Computed band gap and density of crystals that contain oxygen

The table below lists the band gap and density of 11 crystals that contain oxygen, all calculated with SG4 in VASP.

<table>
<tr><th>crystal</th><th>structure</th><th>band gap (eV)</th><th>density (g/cm³)</th></tr>
<tr><td>CdCu2SiO4</td><td>Pmn2_1</td><td>0.00</td><td>5.87</td></tr>
<tr><td>AlO</td><td>I4/mmm</td><td>2.57</td><td>2.79</td></tr>
<tr><td>Bi2SeO2</td><td>I4/mmm</td><td>0.48</td><td>9.71</td></tr>
<tr><td>Zr3O</td><td>R-3c</td><td>0.00</td><td>6.88</td></tr>
<tr><td>TiSnO4</td><td>I-4m2</td><td>2.38</td><td>5.03</td></tr>
<tr><td>Y2SeO2</td><td>I4/mmm</td><td>2.10</td><td>5.60</td></tr>
<tr><td>AlIn3O4</td><td>Amm2</td><td>1.25</td><td>5.40</td></tr>
<tr><td>AlInO2</td><td>I4mm</td><td>2.29</td><td>4.81</td></tr>
<tr><td>SnO2</td><td>P6_222</td><td>2.00</td><td>3.66</td></tr>
<tr><td>TaGaO2</td><td>R-3m</td><td>0.00</td><td>9.28</td></tr>
<tr><td>CoPdO2</td><td>R-3m</td><td>0.00</td><td>8.14</td></tr>
</table>

Taking only the 3 crystals that contain aluminium, the mean band gap is 2.04 eV. For the others it is 0.87 eV. A higher density tends to go with a smaller band gap, although not in every case. One exception is Bi2SeO2 against CdCu2SiO4: Bi2SeO2 has the higher density (9.71 g/cm³ against 5.87 g/cm³), yet its band gap is larger, at 0.48 eV compared with 0.00 eV.